## Computed values of mean nearest-neighbour distances: crystals of space group I4mm that contain phosphorus

This table contains calculated mean nearest-neighbour distances for 6 crystals of space group I4mm that contain phosphorus. Method: PBEsol. Program: SIESTA. The mean atomic mass follows directly from the formula of each crystal and is not a result of the calculations.

```
crystal     mean nearest-neighbour distance (Å)  mean atomic mass (u)
GaIn6As2P5                                 2.65                    76
SnP                                        2.63                    75
AlIn6As2P5                                 2.64                    73
BaNi2AsP                                   2.48                    72
In6BAs2P5                                  2.50                    72
BaFe2AsP                                   2.43                    71
```

BaFe2AsP has the smallest mean nearest-neighbour distance in the table, at 2.43 Å. The largest mean nearest-neighbour distance, 2.65 Å, is found for GaIn6As2P5. Crystals with a higher mean atomic mass tend to have a larger mean nearest-neighbour distance. The tendency does not hold in every case. Compare SnP and AlIn6As2P5: the former has the higher mean atomic mass (75 u against 73 u), but its mean nearest-neighbour distance is smaller (2.63 Å against 2.64 Å). Calculations of this kind do not show whether all of these crystals can be made. Some exist only on paper.